Computed values of elastic constant C12 and elastic constant C33 for crystals of space group P3m1

In the following table I have gathered the elastic constant C12 and elastic constant C33 of 17 crystals of space group P3m1, which were obtained from PET-MAD-S 1.6 calculations carried out in UPET 0.3.1. The mean atomic mass in the table is not a result of the calculations, since it follows directly from the chemical formula.

<table>
<tr><th>crystal</th><th>C12 (GPa)</th><th>C33 (GPa)</th><th>mean atomic mass (u)</th></tr>
<tr><td>YScGaN3</td><td>135.06</td><td>376.02</td><td>41</td></tr>
<tr><td>Ti4Ge2SnC3</td><td>88.87</td><td>210.20</td><td>49</td></tr>
<tr><td>Si3Ge2Sn3C4</td><td>76.07</td><td>174.52</td><td>53</td></tr>
<tr><td>Zn8Se3S5</td><td>51.40</td><td>131.93</td><td>58</td></tr>
<tr><td>CdCuS2</td><td>54.33</td><td>130.38</td><td>60</td></tr>
<tr><td>Zn6TeSe2S3</td><td>46.30</td><td>126.26</td><td>65</td></tr>
<tr><td>Mg3Zn4CdSe8</td><td>38.84</td><td>98.73</td><td>67</td></tr>
<tr><td>WMoSiC</td><td>135.12</td><td>407.87</td><td>80</td></tr>
<tr><td>Ga2In2BiSbP2</td><td>32.12</td><td>103.98</td><td>95</td></tr>
<tr><td>ZrWN</td><td>151.34</td><td>365.15</td><td>96</td></tr>
<tr><td>ZnBe3Hg2Te6</td><td>31.24</td><td>109.42</td><td>105</td></tr>
<tr><td>Cd3HgTe2S2</td><td>38.38</td><td>77.35</td><td>107</td></tr>
<tr><td>InAg9SnBi</td><td>60.53</td><td>100.94</td><td>118</td></tr>
<tr><td>Zn2Cd3HgTe6</td><td>31.42</td><td>76.98</td><td>120</td></tr>
<tr><td>CdSiBi2</td><td>39.37</td><td>61.74</td><td>140</td></tr>
<tr><td>CdPbTe2</td><td>22.02</td><td>46.29</td><td>144</td></tr>
<tr><td>HgGeBi2</td><td>40.99</td><td>56.40</td><td>173</td></tr>
</table>

Crystals with a higher elastic constant C12 tend to have a higher elastic constant C33 as well, although this is a general tendency and not a strict rule. Not all crystals fit this pattern, as the case of HgGeBi2 and ZnBe3Hg2Te6 shows: the elastic constant C12 of HgGeBi2 is higher (40.99 GPa against 31.24 GPa), while its elastic constant C33 is lower (56.40 GPa against 109.42 GPa).